### Calculated defect formation energy and maximum shift of a host atom for carbon vacancies

The table lists the defect formation energy and maximum shift of a host atom of 16 carbon vacancies, as calculated with PET-OMat-S in UPET 0.3.1.

| crystal | crystal structure | defect | defect formation energy (eV) | max. shift of a host atom (Å) |
|---|---|---|---|---|
| Zr2AlC | P6_3/mmc | C vacancy, cell of 31 atoms | 2.918 | 0.07 |
| HfWCN | P3m1 | C vacancy, cell of 35 atoms | 2.689 | 0.03 |
| Ta3CN2 | R32 | C vacancy, cell of 23 atoms | 2.536 | 0.02 |
| ZrHf2CN2 | Imm2 | C vacancy, cell of 29 atoms | 2.063 | 0.09 |
| Nb3CN2 | R32 | C vacancy, cell of 23 atoms | 1.979 | 0.02 |
| SnC | wurtzite | C vacancy, cell of 35 atoms | 1.948 | 0.03 |
| Si5PbC6 | Cm | C vacancy (site 2 of 6), cell of 23 atoms | 1.759 | 0.46 |
| Zr3HfC3N | R3m | C vacancy (site 2 of 3), cell of 31 atoms | 1.659 | 0.07 |
| Si4Ge3C | P-43m | C vacancy, cell of 63 atoms | 1.521 | 0.19 |
| LaCI | – | C vacancy, sheet, cell of 23 atoms | 1.270 | 0.64 |
| Zr3NbC4 | R-3m | C vacancy (next to 3 Nb and 3 Zr), cell of 31 atoms | 0.933 | 0.09 |
| TiSiC2 | P3m1 | C vacancy (site 1 of 8), cell of 47 atoms | 0.693 | 0.10 |
| TiTaNbC3 | I4mm | C vacancy (next to 1 Nb, 1 Ta and 4 Ti), cell of 29 atoms | 0.452 | 0.16 |
| Si2GeC | P-4m2 | C vacancy, −1% biaxial strain in the (001) plane, cell of 31 atoms | 0.352 | 0.33 |
| MoSi2C3 | P3m1 | C vacancy (site 5 of 6), cell of 47 atoms | -0.079 | 0.28 |
| Ge7C | P3m1 | C vacancy, cell of 31 atoms | -1.720 | 1.51 |

Crystals with a higher defect formation energy tend to have a smaller maximum shift of a host atom. The C vacancy in Si5PbC6 does not follow this tendency. Compared with the C vacancy in TiSiC2, it has the higher defect formation energy (1.759 eV against 0.693 eV), but the larger maximum shift of a host atom (0.46 Å against 0.10 Å).

Defect energies are given for neutral defects, with atoms exchanged with the pure elements.